The table lists the minimum direct gap and ionisation energy of 9 films that contain hafnium, calculated with r2SCAN in GPAW. Relaxation of the structures was done separately, with PBEsol.

```
crystal,crystal structure,film,minimum direct gap (eV),ionisation energy (eV)
HfSnS4(110),–,"8 Å, S at the surface",1.2,6.4
HfO2(001),–,"8 Å, O at the surface",4.7,7.6
HfTiO4(100),I-4m2,3.9 Å,4.5,7.5
Cs2HfCl6(110),Fm-3m,10.9 Å,4.5,7.5
Li2HfF6(10-10),P-31m,17.2 Å,8.4,9.3
HfSiC2(11-20),P3m1,8.3 Å,1.4,4.1
HfC(110),zinc blende,3.5 Å,0.9,3.8
Hf3Sn3Te2S10(110),–,"8 Å, Te at the surface",0.5,5.8
Hf3Se2O4(001),–,"8 Å, Se at the surface",1.6,6.1
```

The minimum direct gap is largest for Li2HfF6(10-10) and smallest for Hf3Sn3Te2S10(110), at 8.4 eV and 0.5 eV. As a rule, where the ionisation energy is higher, the minimum direct gap is larger too. Exceptions exist. For HfSnS4(110), the ionisation energy is 6.4 eV and the minimum direct gap 1.2 eV, for HfSiC2(11-20) they are 4.1 eV and 1.4 eV, so the ionisation energy of HfSnS4(110) is higher while its minimum direct gap is smaller.